# Table: distance to the site's neighbours and substitution energy for tin-doped crystals that contain sulfur

Runs with MACE-MPA-0+D3(BJ) in MACE 0.3.16 give the distance to the site's neighbours and substitution energy of 12 tin-doped crystals that contain sulfur shown below.

<table>
<tr><th>crystal</th><th>crystal structure</th><th>defect</th><th>mean distance to neighbours (Å)</th><th>substitution energy (eV)</th></tr>
<tr><td>HfSeS</td><td>P-3m1</td><td>Sn-doped, cell of 36 atoms</td><td>2.70</td><td>3.56</td></tr>
<tr><td>AlAgS2</td><td>P3m1</td><td>Sn-doped, cell of 36 atoms</td><td>2.56</td><td>1.86</td></tr>
<tr><td>Al4TeSeS2</td><td>P3m1</td><td>Sn-doped, cell of 32 atoms</td><td>2.55</td><td>0.87</td></tr>
<tr><td>Al4Te2SeS</td><td>P3m1</td><td>Sn-doped, cell of 32 atoms</td><td>2.65</td><td>0.69</td></tr>
<tr><td>LiZnPS4</td><td>I-4</td><td>Sn-doped, cell of 35 atoms</td><td>2.39</td><td>0.50</td></tr>
<tr><td>Pd3P2S8</td><td>P-3m1</td><td>Sn-doped, cell of 26 atoms</td><td>2.42</td><td>0.47</td></tr>
<tr><td>GaIn3S4</td><td>P3m1</td><td>Sn-doped, cell of 32 atoms</td><td>2.57</td><td>0.39</td></tr>
<tr><td>Bi2SO5</td><td>Aem2</td><td>Sn-doped, cell of 32 atoms</td><td>2.46</td><td>0.30</td></tr>
<tr><td>Sb2AsS2</td><td>C2/m</td><td>Sn-doped, cell of 30 atoms</td><td>2.83</td><td>0.11</td></tr>
<tr><td>Bi2Sb2Te3S3</td><td>R3m</td><td>Sn-doped, cell of 30 atoms</td><td>2.85</td><td>-0.04</td></tr>
<tr><td>GeS2</td><td>P4_2/nmc</td><td>Sn-doped, cell of 24 atoms</td><td>2.41</td><td>-0.13</td></tr>
<tr><td>Sb2Te2S</td><td>P1</td><td>Sn-doped, cell of 30 atoms</td><td>2.68</td><td>-0.34</td></tr>
</table>

In this set, distances to the site's neighbours do not follow substitution energies in any clear way. Averaged over the 3 crystals that contain selenium, the substitution energy is 1.71 eV. The others average 0.35 eV. Of all entries, Sn-doped HfSeS has the highest substitution energy, 3.56 eV, and Sn-doped Sb2Te2S the lowest, -0.34 eV.

Each defect is neutral. Atoms removed or added are exchanged with the pure elements.